Band gap, mean nearest-neighbour distance and density of crystals of space group R32

The table below lists the band gap, mean nearest-neighbour distance and density of 10 crystals of space group R32, all of which I calculated with PBE+D3 in CP2K 2026.2.

\begin{tabular}{lrrr}
\hline
crystal & band gap (eV) & mean nearest-neighbour distance (Å) & density (g/cm³) \\
\hline
Au5Bi & 0.0 & 2.8460 & 16.864 \\
HgPbO3 & 0.0 & 2.2380 & 9.952 \\
BaGeO3 & 0.6 & 2.1056 & 5.742 \\
PbGeO3 & 0.9 & 2.0714 & 8.005 \\
HgGeO3 & 0.0 & 2.0207 & 8.690 \\
SnO2 & 2.1 & 1.9609 & 3.170 \\
LiAs2HO6 & 0.4 & 1.6963 & 4.991 \\
LiP2HO6 & 2.8 & 1.6522 & 3.999 \\
SiO2 & 5.6 & 1.6208 & 2.075 \\
LiHN2O6 & 0.0 & 1.4542 & 2.311 \\
\hline
\end{tabular}

The density ranges from 2.075 g/cm³ for SiO2 to 16.864 g/cm³ for Au5Bi. I see a general tendency for the mean nearest-neighbour distance to be larger in crystals whose density is higher. HgGeO3 has a higher density than BaGeO3 (8.690 g/cm³ against 5.742 g/cm³), yet its mean nearest-neighbour distance is smaller: 2.0207 Å against 2.1056 Å. Taking only the 3 crystals that contain hydrogen, I get a mean density of 3.767 g/cm³. For the rest the mean is 7.785 g/cm³.